### Computed mean nearest-neighbour distance and maximum zone-centre phonon frequency without LO shift for crystals that contain palladium

For 18 crystals that contain palladium, the table gives the mean nearest-neighbour distance and maximum zone-centre phonon frequency without LO shift as calculated with MACE-MPA-0 in MACE. The column of mean atomic mass is derived from the formula rather than calculated.

| crystal | mean nearest-neighbour distance (Å) | max. phonon at Γ, no LO shift (cm⁻¹) | mean atomic mass (u) |
|---|---|---|---|
| AgAuPdSn (R-3m) | 2.864 | 138.62 | 132.49 |
| AuPd3 (Cu3Au type) | 2.832 | 182.66 | 129.06 |
| Cu3Pd3Sn2 (Pmm2) | 2.735 | 192.07 | 93.41 |
| Mn2PdPt (F-43m) | 2.695 | 188.24 | 102.84 |
| SrFePdGe2 (I-4m2) | 2.645 | 214.38 | 79.03 |
| Co2Pd5Pt (Pm) | 2.638 | 224.24 | 105.63 |
| Mn3Ni2Pd2 (R3m) | 2.568 | 247.36 | 70.72 |
| PdRuGe (P6_3/mmc) | 2.548 | 247.64 | 93.37 |
| NiPd (C2/m) | 2.546 | 240.98 | 82.56 |
| Co3Pd2 (C2/m) | 2.543 | 206.67 | 77.93 |
| Ti7PdSi8 (Pm) | 2.461 | 391.41 | 41.64 |
| NiPdGe2 (Pmn2_1) | 2.442 | 239.97 | 77.59 |
| NiAu2PdSi4 (Pm) | 2.427 | 314.60 | 83.92 |
| NiPd3Pt4Si8 (Pm) | 2.416 | 373.78 | 86.43 |
| NiAuPd2Si4 (Pm) | 2.405 | 347.37 | 72.61 |
| CoPdSiGe (Pmn2_1) | 2.365 | 363.78 | 66.52 |
| LaInPdO4 (I4mm) | 2.175 | 591.15 | 60.59 |
| La4ZnPdO8 (C2/m) | 2.166 | 712.14 | 61.10 |

The mean nearest-neighbour distance and the maximum zone-centre phonon frequency without LO shift tend to move in opposite directions across the table. A counterexample is Mn3Ni2Pd2, whose mean nearest-neighbour distance of 2.568 Å is larger than the 2.543 Å of Co3Pd2, while its maximum zone-centre phonon frequency without LO shift, 247.36 cm⁻¹, is higher than the 206.67 cm⁻¹ found for Co3Pd2. PdRuGe likewise departs from the trend. With a larger mean nearest-neighbour distance than NiPdGe2 (2.548 Å against 2.442 Å), it has a maximum zone-centre phonon frequency without LO shift that is higher, 247.64 cm⁻¹ against 239.97 cm⁻¹. No crystal in the table exceeds the maximum zone-centre phonon frequency without LO shift of La4ZnPdO8 (712.14 cm⁻¹), and none falls below that of AgAuPdSn (138.62 cm⁻¹). Calculations of this kind do not show whether all of these crystals can be made, and some exist only on paper.